I ran MACE-MPA-0 calculations in MACE for 14 crystals of four elements. The table gives their volume per atom, shear modulus, transverse speed of sound and bulk modulus.

| crystal | structure | volume per atom (Å³) | shear modulus (GPa) | transverse speed of sound (km/s) | bulk modulus (GPa) |
|---|---|---|---|---|---|
| TaMo2CN2 | Amm2 | 10.34 | 160.26 | 3.8 | 402 |
| Mg2HfSiO6 | R3 | 10.26 | 87.66 | 3.9 | 148 |
| TaNbV2Ni12 | Fmm2 | 11.87 | 85.23 | 3.0 | 208 |
| TaNb2AlCo8 | Cm | 12.42 | 83.82 | 2.9 | 226 |
| KSn2BiO6 | Fm-3m | 13.48 | 82.51 | 3.4 | 163 |
| Li4ZrTiO6 | C2 | 9.70 | 71.71 | 4.4 | 114 |
| LuScAs2O8 | I-4m2 | 12.54 | 64.88 | 3.4 | 142 |
| Sc2Al3InN6 | P1 | 12.59 | 63.89 | 4.0 | 146 |
| In2GeSnO7 | Cm | 14.33 | 41.17 | 2.7 | 98 |
| LaRu2BiO6 | R3 | 12.71 | 38.45 | 2.1 | 135 |
| Ga6SbAs2P3 | Pm | 23.09 | 36.05 | 2.8 | 68 |
| Si4GeSnC2 | I-4 | 16.10 | 26.94 | 2.5 | 103 |
| Al2In2Sb3As | Cmm2 | 31.11 | 21.36 | 2.1 | 48 |
| Al2Ag2SeS3 | C2 | 22.67 | 17.00 | 2.0 | 56 |

Crystals with a higher shear modulus mostly have a higher bulk modulus as well. It is a tendency, not a strict rule. Mg2HfSiO6 is one case that doesn't fit. Its shear modulus of 87.66 GPa is higher than the 83.82 GPa of TaNb2AlCo8. Its bulk modulus of 148 GPa is lower than the 226 GPa of TaNb2AlCo8.